Below are ionisation energy and band gap for 14 films with (11-20) faces. Every value comes from PBE+D3 calculations done in GPAW 26.7.0. Before these calculations, all crystal structures had been relaxed with PBE.

\begin{tabular}{lrrrr}
\hline
crystal & crystal structure & film & ionisation energy (eV) & band gap (eV) \\
\hline
Sr2IBrCl2(11-20) & R3m & 4.8 Å & 6.4 & 4.1 \\
MgZnSe2(11-20) & P3m1 & 8.3 Å & 6.0 & 2.4 \\
AlH3(11-20) & R-3c & 6.7 Å & 6.5 & 2.3 \\
GaP(11-20) & – & 8 Å, P at the surface & 5.5 & 1.8 \\
AlInSbP(11-20) & P3m1 & 4.3 Å & 5.1 & 1.6 \\
Al2PN(11-20) & P3m1 & 7.0 Å & 5.3 & 1.5 \\
CuAgCl2(11-20) & P3m1 & 7.9 Å & 5.4 & 1.4 \\
Mg2AsI(11-20) & R3m & 8.9 Å & 5.1 & 1.3 \\
Hg2PBr(11-20) & R3m & 8.7 Å & 5.4 & 1.3 \\
GaInAs2(11-20) & P3m1 & 8.4 Å & 5.1 & 1.1 \\
CdHgTeSe(11-20) & R3m & 6.8 Å & 5.2 & 1.1 \\
AlGaSbP(11-20) & R3m & 8.3 Å & 5.0 & 1.0 \\
Al2SbAs(11-20) & R3m & 8.5 Å & 4.9 & 1.0 \\
In3SbAsP(11-20) & P3m1 & 6.6 Å & 4.8 & 0.6 \\
\hline
\end{tabular}

As a rule, though with exceptions, the ionisation energy is higher in crystals whose band gap is larger. Not every pair follows the tendency. The band gap of AlInSbP(11-20) is larger than that of Hg2PBr(11-20) (1.6 eV versus 1.3 eV), while its ionisation energy of 5.1 eV is lower than the 5.4 eV of Hg2PBr(11-20). The 4 crystals that contain arsenic have a mean band gap of 1.0 eV, against 1.8 eV for the rest.